Crystals of space group Pnnm: lattice parameter c and band gap

We look at the lattice parameter c and band gap of 8 crystals of space group Pnnm. The numbers are calculated, not measured. The method is PBE+D3(BJ), and the program is VASP.

| crystal | c (Å) | band gap (eV) |
|---|---|---|
| CuS2 | 3.5462 | 0.00 |
| MnO2 | 2.8683 | 0.18 |
| Sb2Se3 | 3.9699 | 0.29 |
| RuSe2 | 3.7543 | 0.66 |
| RuS2 | 3.5643 | 0.74 |
| GaTeCl | 4.1005 | 2.13 |
| CaBr2 | 4.2964 | 4.54 |
| AlHO2 | 2.8432 | 6.14 |

For these crystals, the lattice parameter c and the band gap appear unrelated. Compare MnO2 with AlHO2. The lattice parameter c is almost equal, 2.8683 Å against 2.8432 Å. The band gap, however, is 0.18 eV against 6.14 eV. AlHO2 has the largest band gap here, 6.14 eV. CuS2 has the smallest, 0.00 eV. Band gaps calculated with PBE+D3(BJ) are usually smaller than measured ones.